This table holds calculated density and mean nearest-neighbour distance for 10 crystals of space group I-4m2 that contain indium. The calculations used PBEsol and were run in VASP 6.6.1.

<table>
<tr><th>crystal</th><th>density (g/cm³)</th><th>mean nearest-neighbour distance (Å)</th></tr>
<tr><td>AlIn2N3</td><td>6.062</td><td>2.037</td></tr>
<tr><td>In7SbAs6</td><td>5.599</td><td>2.656</td></tr>
<tr><td>GaIn4SbAs4</td><td>5.579</td><td>2.616</td></tr>
<tr><td>In3Sb2P</td><td>5.467</td><td>2.703</td></tr>
<tr><td>Al3GaIn4Sb8</td><td>5.178</td><td>2.711</td></tr>
<tr><td>AlIn2As3</td><td>5.063</td><td>2.553</td></tr>
<tr><td>Al5In2Sb7</td><td>4.693</td><td>2.696</td></tr>
<tr><td>Al3In2As5</td><td>4.572</td><td>2.501</td></tr>
<tr><td>AlIn2P3</td><td>4.100</td><td>2.461</td></tr>
<tr><td>Na2AlIn</td><td>3.487</td><td>3.074</td></tr>
</table>

The density is highest for AlIn2N3 (6.062 g/cm³) and lowest for Na2AlIn (3.487 g/cm³). Knowing the density of a crystal in this set says little about its mean nearest-neighbour distance.